Density and volume per atom of crystals of space group P2/m

The density and volume per atom given below for 18 crystals of space group P2/m come from calculations with PBE in VASP 6.6.1.

```
crystal       density (g/cm³)  volume per atom (Å³)
YSc4GaN6                  4.9                  11.9
Sc4Te3O3                  5.3                  19.3
Li6BrF5                   2.6                  11.3
Y4PClO4                   4.7                  17.0
Li2ScTaTe4                6.4                  24.3
NaLiSc2F8                 3.1                  12.1
NbV2WO8                   6.4                  11.0
Ba2Mg3Zr2Co2              4.7                  25.5
OsMoTe2Se2                8.7                  22.2
Ni3Ag3Au2Sn4             10.3                  18.4
Na2LiBi3S6                5.3                  22.8
CoPtRuMoSi8               6.2                  15.1
MgSnPb4Se4S2              6.9                  27.2
MgSnPb4S6                 6.4                  25.2
TiRuW2O8                  8.0                  11.1
AgAu3Sn4                 10.2                  23.9
ZrTiN2                    6.4                  10.9
CoIr2RuSi8                7.2                  14.8
```

The volume per atom is largest for MgSnPb4Se4S2 (27.2 Å³) and smallest for ZrTiN2 (10.9 Å³). Within this table, the volume per atom and the density show no clear relation to each other. The density follows from the mean atomic mass and the volume per atom: dividing the mass in u by the volume in Å³ and multiplying by 1.6605 gives g/cm³. Although the volume per atom is almost identical for Li2ScTaTe4 (24.3 Å³) and AgAu3Sn4 (23.9 Å³), the density is 6.4 g/cm³ for the former and 10.2 g/cm³ for the latter.